The gap between filled and empty levels and maximum shift of a host atom in this table belong to 13 point defects in crystals that contain oxygen and result from calculations with PBE in the unnamed plane-wave code.

```
crystal     crystal structure                                                                    defect  gap between filled and empty levels (eV)  max. shift of a host atom (Å)
YAlO3                    Pnma                                        Al-on-Y antisite, cell of 40 atoms                                       4.9                           0.47
Al2O3                    C2/m                                 O vacancy (site 2 of 3), cell of 59 atoms                                       3.4                           0.15
B3BiO6                     C2                                 O vacancy (site 2 of 3), cell of 29 atoms                                       2.8                           0.55
AlGaIn2O6               P-6m2                                       Ga-on-In antisite, cell of 30 atoms                                       1.5                           0.13
MgZn2O3                Cmc2_1                                 O vacancy (site 3 of 3), cell of 23 atoms                                       1.5                           0.20
HfO2                   Pca2_1                                 O vacancy (4-fold site), cell of 23 atoms                                       1.4                           0.07
La2Lu2Y2O9               P3m1                        O vacancy (next to 1 Lu and 3 Y), cell of 44 atoms                                       1.2                           0.07
Rh2O3                    R-3c                                               O vacancy, cell of 39 atoms                                       0.2                           0.11
Ba3BAsO3             P6_3/mmc                                         Cu interstitial, cell of 33 atoms                                       0.0                           0.95
GaInO3                    R-3                                         In interstitial, cell of 41 atoms                                       0.0                           0.53
CuAsH2O4               Pna2_1                                 H vacancy (site 1 of 2), cell of 31 atoms                                       0.0                           0.36
Sc2TaNbO8                  P2                                Sc vacancy (site 2 of 2), cell of 23 atoms                                       0.0                           0.28
CaO                    I4/mmm  Li interstitial, +3% biaxial strain in the (001) plane, cell of 33 atoms                                       0.0                           0.25
```

If you sort by gap between filled and empty levels, the maximum shifts of a host atom come out with no clear pattern.